**Surface energy and work function of films with (100) faces**

The table below lists the surface energy and work function of 15 films with (100) faces, as calculated with r2SCAN in VASP.

\begin{tabular}{lrrrr}
\hline
crystal & crystal structure & film & surface energy (J/m²) & work function (eV) \\
\hline
TaTe4(100) & P4/mcc & 13.3 Å & 0.124 & 4.878 \\
Cu2PS4(100) & I-42m & 13.3 Å & 0.326 & 6.026 \\
SrCaSb(100) & I4/mmm & 12.1 Å & 0.733 & 2.867 \\
KNi2Sb2P2(100) & Immm & 6.3 Å & 0.774 & 3.880 \\
AgAu3Pd2(100) & C2/m & 11.6 Å & 1.081 & 5.147 \\
RuSn2(100) & I4/mcm & 12.7 Å & 1.149 & 4.388 \\
TiNiSiGe(100) & Pmn2\_1 & 3.8 Å & 1.312 & 4.603 \\
NbWGe4(100) & C2/m & 12.5 Å & 1.428 & 4.327 \\
ZrTiSi3Ge(100) & C2 & 8.7 Å & 1.512 & 4.065 \\
Zr2Sb(100) & I4/mmm & 8.2 Å & 1.559 & 3.704 \\
MgNb2S4(100) & Pnnm & 11.5 Å & 1.592 & 4.623 \\
ThRh2Si2(100) & I4/mmm & 8.1 Å & 1.845 & 4.083 \\
NiIrSi2(100) & Pmn2\_1 & 5.2 Å & 2.100 & 4.893 \\
NbP2(100) & C2/m & 3.9 Å & 2.133 & 4.204 \\
AlWMo(100) & I4mm & 8.1 Å & 3.032 & 4.049 \\
\hline
\end{tabular}

Within this table, the work function and the surface energy show no clear relation to each other. With almost equal work function, namely 4.083 eV for ThRh2Si2(100) and 4.049 eV for AlWMo(100), the two crystals nevertheless show a clear difference in surface energy: 1.845 J/m² and 3.032 J/m². At the upper end of the surface energy values stands AlWMo(100), with 3.032 J/m². At the lower end stands TaTe4(100), with 0.124 J/m².